## Crystals of space group Cmcm that contain oxygen, calculated volume per atom and maximum atomic spin moment

This table holds calculated volume per atom and maximum atomic spin moment for 20 crystals of space group Cmcm that contain oxygen. The method was PBE, and the program was Quantum ESPRESSO.

| crystal | volume per atom (Å³) | max. spin moment of an atom (μB) |
|---|---|---|
| BaCoSeO | 20.8 | 2.197 |
| BaCoSO | 19.3 | 2.211 |
| CaCoSO | 15.5 | 2.065 |
| MnSeO4 | 13.8 | 4.064 |
| KLaCrO4 | 13.3 | 1.503 |
| CuSeO4 | 12.7 | 0.641 |
| MnSO4 | 12.7 | 4.140 |
| SrIrO3 | 12.6 | 0.217 |
| FeSO4 | 12.1 | 3.344 |
| VCrO4 | 11.8 | 2.302 |
| TiFe2O5 | 11.8 | 3.727 |
| CrCoO4 | 11.8 | 2.428 |
| CaIrO3 | 11.6 | 0.346 |
| CoSO4 | 11.6 | 2.509 |
| Ca3Mn2O7 | 11.4 | 2.398 |
| LiVNiO4 | 10.7 | 1.534 |
| TiFeO3 | 9.9 | 3.467 |
| MgFe2O4 | 9.9 | 3.495 |
| MgMn2O4 | 9.8 | 3.056 |
| MgCr2O4 | 9.6 | 2.290 |

The maximum atomic spin moment and the volume per atom show no clear relation in this table. Mean maximum atomic spin moment: 3.508 μB for the 4 crystals that contain iron, 2.119 μB for the others. Of all entries, MnSO4 shows the largest maximum atomic spin moment, 4.140 μB. At the other end is SrIrO3, with 0.217 μB.